## Calculated minimum direct gap, volume per atom and effective electron mass for a set of crystals of four elements

The following table reports calculated values of the minimum direct gap, volume per atom and effective electron mass for 15 crystals of four elements, obtained at the PBEsol level in VASP.

| crystal | structure | minimum direct gap (eV) | volume per atom (Å³) | electron mass (mₑ) |
|---|---|---|---|---|
| Al2PbB2O7 | R32 | 4.6 | 14.17 | 1.61 |
| YAl2GaO6 | Cm | 3.3 | 11.19 | 0.36 |
| YBiH2O4 | Pm | 3.1 | 11.60 | 0.52 |
| Mg2VBO6 | R3 | 3.0 | 9.48 | 2.83 |
| KInBrCl | P4mm | 2.7 | 28.09 | 0.33 |
| K2ScTlBr6 | Fm-3m | 2.7 | 36.94 | 1.03 |
| Rb2TeI3Cl3 | R3m | 2.0 | 37.91 | 0.44 |
| Zn2AlCuS4 | I-42m | 1.7 | 18.66 | 0.19 |
| Sc3Ga2InN6 | C2 | 1.7 | 10.88 | 0.51 |
| CsLiMoSe4 | F-43m | 1.3 | 45.85 | 3.29 |
| MgZn4CdO6 | P2/m | 1.0 | 10.28 | 0.18 |
| SrAl2SnO6 | R32 | 0.7 | 10.40 | 0.25 |
| AlIn2As2P | Cm | 0.6 | 25.35 | 0.05 |
| Ca2Mg4Bi3As | P3m1 | 0.5 | 27.77 | 0.06 |
| Tl3AsSe2S | Cm | 0.3 | 27.10 | 0.28 |

Across the table, the volume per atom and the minimum direct gap appear largely unrelated.